**Elastic constant C33, c-axis phonon-limited hole mobility at 300 K, phonon-limited electron mobility at 300 K and shear modulus of crystals that contain nitrogen**

The following table collects elastic constant C33, c-axis phonon-limited hole mobility at 300 K, phonon-limited electron mobility at 300 K and shear modulus for 7 crystals that contain nitrogen. These are calculated values, obtained with PBEsol using Quantum ESPRESSO 7.5. For the mobility, the bands were fitted to HSE06 in VASP, and the electron–phonon couplings come from a GGA in Quantum ESPRESSO.

```json
[
  {"crystal": "YScAl2N4", "structure": "R3m", "C33 (GPa)": 482, "c-axis phonon-limited hole mobility at 300 K (cm²/(V s))": 486.52, "electron mobility at 300 K (cm²/(V s))": 311.24, "shear modulus (GPa)": 138.18},
  {"crystal": "AlN", "structure": "wurtzite", "C33 (GPa)": 358, "c-axis phonon-limited hole mobility at 300 K (cm²/(V s))": 155.20, "electron mobility at 300 K (cm²/(V s))": 792.58, "shear modulus (GPa)": 119.29},
  {"crystal": "Al2InN3", "structure": "P-3m1", "C33 (GPa)": 530, "c-axis phonon-limited hole mobility at 300 K (cm²/(V s))": 77.06, "electron mobility at 300 K (cm²/(V s))": 475.71, "shear modulus (GPa)": 154.15},
  {"crystal": "ScInN2", "structure": "P-4m2", "C33 (GPa)": 166, "c-axis phonon-limited hole mobility at 300 K (cm²/(V s))": 50.35, "electron mobility at 300 K (cm²/(V s))": 596.54, "shear modulus (GPa)": 44.04},
  {"crystal": "AlB3N4", "structure": "P-4m2", "C33 (GPa)": 654, "c-axis phonon-limited hole mobility at 300 K (cm²/(V s))": 44.76, "electron mobility at 300 K (cm²/(V s))": 352.70, "shear modulus (GPa)": 249.79},
  {"crystal": "GaAlN2", "structure": "R3m", "C33 (GPa)": 413, "c-axis phonon-limited hole mobility at 300 K (cm²/(V s))": 15.98, "electron mobility at 300 K (cm²/(V s))": 1297.06, "shear modulus (GPa)": 111.19},
  {"crystal": "Ga2InN3", "structure": "P3m1", "C33 (GPa)": 346, "c-axis phonon-limited hole mobility at 300 K (cm²/(V s))": 12.39, "electron mobility at 300 K (cm²/(V s))": 1951.15, "shear modulus (GPa)": 79.11}
]
```

The shear modulus ranges from 44.04 GPa for ScInN2 to 249.79 GPa for AlB3N4. There is a tendency in the table for the shear modulus to be higher where the elastic constant C33 is higher. GaAlN2 and AlN are one example that goes against this tendency. GaAlN2 has the higher elastic constant C33 (413 GPa against 358 GPa), but its shear modulus is lower: 111.19 GPa against 119.29 GPa. The 3 crystals that contain indium have a mean shear modulus of 92.43 GPa, while the others average 154.61 GPa.